The entries in the table are the density, formation energy, static permittivity and transverse speed of sound of 8 crystals that contain caesium, computed with PBEsol in VASP.

| crystal | structure | density (g/cm³) | formation energy (eV/atom) | static relative permittivity | transverse speed of sound (km/s) |
|---|---|---|---|---|---|
| Cs2SnBrCl5 | I4mm | 3.75 | −1.562 | 6.4 | 1.284 |
| CsK3Br4 | Pm-3m | 3.04 | −1.835 | 6.7 | 1.524 |
| Cs2ZrBr6 | Fm-3m | 4.41 | −1.833 | 7.6 | 1.178 |
| CsRb2Cl3 | P-3m1 | 3.66 | −1.955 | 8.3 | 1.707 |
| Cs2IBr | Heusler | 4.62 | −1.785 | 8.7 | 1.221 |
| CsYF4 | R-3m | 4.59 | −3.696 | 9.7 | 2.331 |
| Cs2Pd3S4 | Fmmm | 5.08 | −0.808 | 9.9 | 1.389 |
| Cs2NbSbO6 | Fm-3m | 6.93 | −1.927 | 43.7 | 4.071 |

There is a general tendency in the table for the density to be higher when the static permittivity is higher. An exception is found in CsK3Br4 and Cs2SnBrCl5, where the crystal with the higher static permittivity, CsK3Br4 (6.7 against 6.4), has the lower density, 3.04 g/cm³ against 3.75 g/cm³. The static permittivity ranges from 6.4 for Cs2SnBrCl5 to 43.7 for Cs2NbSbO6.